This table covers 7 crystals of space group R-3m. Their elastic constant C13, bulk modulus, transverse speed of sound and elastic constant C44 were calculated in Quantum ESPRESSO at the PBEsol level.

```json
[
  {"crystal": "Zn3CdO4", "C13 (GPa)": 128.64, "bulk modulus (GPa)": 176, "transverse speed of sound (km/s)": 2.855, "C44 (GPa)": 58.3},
  {"crystal": "Al2CO", "C13 (GPa)": 84.71, "bulk modulus (GPa)": 194, "transverse speed of sound (km/s)": 6.118, "C44 (GPa)": 107.3},
  {"crystal": "CdCN2", "C13 (GPa)": 81.26, "bulk modulus (GPa)": 98, "transverse speed of sound (km/s)": 2.238, "C44 (GPa)": 11.7},
  {"crystal": "MgZnSe2", "C13 (GPa)": 42.19, "bulk modulus (GPa)": 73, "transverse speed of sound (km/s)": 2.568, "C44 (GPa)": 32.8},
  {"crystal": "LiInO2", "C13 (GPa)": 42.18, "bulk modulus (GPa)": 102, "transverse speed of sound (km/s)": 2.868, "C44 (GPa)": 33.5},
  {"crystal": "Pb2HN", "C13 (GPa)": 39.83, "bulk modulus (GPa)": 58, "transverse speed of sound (km/s)": 1.627, "C44 (GPa)": 28.4},
  {"crystal": "Ca2PI", "C13 (GPa)": 20.45, "bulk modulus (GPa)": 37, "transverse speed of sound (km/s)": 2.592, "C44 (GPa)": 21.0}
]
```

Of all entries, Al2CO has the highest transverse speed of sound, at 6.118 km/s, and Pb2HN the lowest, at 1.627 km/s. On the whole, entries whose transverse speed of sound is higher also show a higher elastic constant C44. Despite a transverse speed of sound of 2.238 km/s, higher than the 1.627 km/s of Pb2HN, CdCN2 has an elastic constant C44 of 11.7 GPa, which is lower than the 28.4 GPa of Pb2HN. The 3 crystals that contain oxygen have a mean transverse speed of sound of 3.947 km/s, the others 2.256 km/s.